Calculations with PBEsol in VASP gave the minimum direct gap and mean nearest-neighbour distance of 11 films that contain germanium, which are collected in the table.

```
crystal	crystal structure	film	minimum direct gap (eV)	mean nearest-neighbour distance (Å)
CaLi2GeO4(100)	I-42m	12.8 Å	3.6	1.8755
ZrGeO4(010)	P2_1/c	9.3 Å	2.9	1.8711
CdGeP2(11-20)	R3m	8.0 Å	0.6	2.3315
GeSn2Te2Se(11-20)	P3m1	8.5 Å	0.6	2.7752
SiGeN2O(001)	P2_1	4.8 Å	2.8	1.7046
Sc2GeTe3Se(100)	Imm2	8.6 Å	0.6	2.6852
CaGeN2(110)	I-42d	7.7 Å	2.0	1.9481
Li2GeO3(100)	Cmc2_1	9.6 Å	3.8	1.7968
Mg4SiGe(11-20)	R-3m	11.2 Å	0.2	2.7084
ZnGeAsP(11-20)	R3m	3.9 Å	1.3	2.2810
SiGe2Pb(11-20)	P3m1	4.2 Å	0.4	2.4389
```

The data indicate that a smaller minimum direct gap is usually found alongside a larger mean nearest-neighbour distance. Compared with SiGeN2O(001), CaLi2GeO4(100) has a larger mean nearest-neighbour distance, 1.8755 Å against 1.7046 Å. Its minimum direct gap, however, is larger: 3.6 eV against 2.8 eV. The mean nearest-neighbour distance ranges from 1.7046 Å for SiGeN2O(001) to 2.7752 Å for GeSn2Te2Se(11-20).